What follows is a table of net spin moments per atom for 15 crystals that contain oxygen, computed with r2SCAN in the unnamed code. Before these runs, all structures were relaxed with PBEsol. Unlike the other columns, the mean atomic mass follows from the formula alone.

| crystal | structure | mean atomic mass (u) | net moment per atom (μB) |
|---|---|---|---|
| LiNbCoO4 | P4_322 | 31.8 | 0.429 |
| MoO2 | rutile | 42.6 | 0.667 |
| Li2FeCoO4 | R-3m | 24.1 | 0.625 |
| ZnNiO2 | P-4m2 | 39.0 | 0.000 |
| MnZnO3 | R32 | 33.7 | 0.000 |
| Y2MnNiO6 | P-6m2 | 38.7 | 0.421 |
| Sr3ZrIrO7 | I4mm | 54.9 | 0.082 |
| MnCr2O4 | spinel | 31.8 | 0.857 |
| NiCuO4 | Imma | 31.0 | 0.167 |
| Sr2TiFeO6 | P4/mmm | 37.5 | 0.372 |
| HfVO4 | P2_1/c | 48.9 | 0.167 |
| Mn2FeCuO6 | R3 | 32.5 | 0.100 |
| Gd2O3 | P-4m2 | 72.5 | 2.800 |
| SrYCoO4 | Cmmm | 42.8 | 0.283 |
| TiVO4 | P-42_1m | 27.1 | 0.167 |

No clear trend links mean atomic mass to net spin moment per atom in this set.